# Table of mean nearest-neighbour distance, density and formation energy for crystals that contain iron

The table lists mean nearest-neighbour distance, density and formation energy for 8 crystals that contain iron. All values were calculated at the PBEsol level with VASP.

```
crystal      structure  mean nearest-neighbour distance (Å)  density (g/cm³)  formation energy (eV/atom)
YFeNiSi2         I-4m2                                2.410            5.984                     -0.8408
Sr2FeWSe6        Fm-3m                                2.655            6.166                     -0.6736
Fe2Se2S             C2                                2.266            6.793                     -0.4028
BaFeCoAs2        I-4m2                                2.504            7.048                     -0.6391
MnFeNi2           Cmmm                                2.471            8.759                     -0.0341
Fe6NiPt         P4/mmm                                2.468           10.354                      0.0114
Fe3Co4Pd4Pt       Pmm2                                2.582           11.268                     -0.0163
MnFe2Pt          P-6m2                                2.593           11.615                      0.1708
```

A higher formation energy mostly goes with a higher density here. The tendency does not hold for Fe2Se2S compared with BaFeCoAs2. Fe2Se2S has the higher formation energy, -0.4028 eV/atom against -0.6391 eV/atom. Its density of 6.793 g/cm³ is still lower than the 7.048 g/cm³ of BaFeCoAs2. The mean density is 11.079 g/cm³ for the 3 crystals that contain platinum. It is 6.950 g/cm³ for all other entries.

These results say nothing about whether each crystal can actually be made. Some are known only from calculations.